Using UPET with PET-MAD-S 1.6, we obtained the elastic constant C33 and density of 15 crystals of four elements, listed in the table below.

```
crystal      structure  C33 (GPa)  density (g/cm³)
Y2Sc2InN5       I4/mmm     307.32            5.759
Al5InSb4As2       P3m1     106.99            4.350
Cs2CuBiI6       P4/mmm      31.78            5.033
TiVWC              R3m     336.60            9.391
BeSn2PbAs4         I-4      64.06            5.689
TaWMoP3           P3m1     420.21           10.298
TiTa2W2C5       I4/mmm     616.80           13.118
Hf4Al2CN         P-3m1     274.27           10.296
AlIn2SbAs2        P3m1     107.62            5.135
KMg2GaS4         I-42m      33.13            2.535
GaTlAg2O4        P-3m1     341.60            8.248
InCuSeS            P-4      80.46            5.264
TiNbAlC          P-6m2     260.98            5.288
Li2HfWS6            R3      97.70            4.904
Al3Ga2InP6        P31m     167.80            3.396
```

In most pairs of crystals, the one with the higher density also has the higher elastic constant C33. Compare BeSn2PbAs4 and Al3Ga2InP6: the density is 5.689 g/cm³ for BeSn2PbAs4 and 3.396 g/cm³ for Al3Ga2InP6, while the elastic constant C33 is 64.06 GPa and 167.80 GPa. Against the tendency, the elastic constant C33 of BeSn2PbAs4 is lower. The density barely separates Y2Sc2InN5 (5.759 g/cm³) from BeSn2PbAs4 (5.689 g/cm³), while the elastic constant C33 does: 307.32 GPa against 64.06 GPa.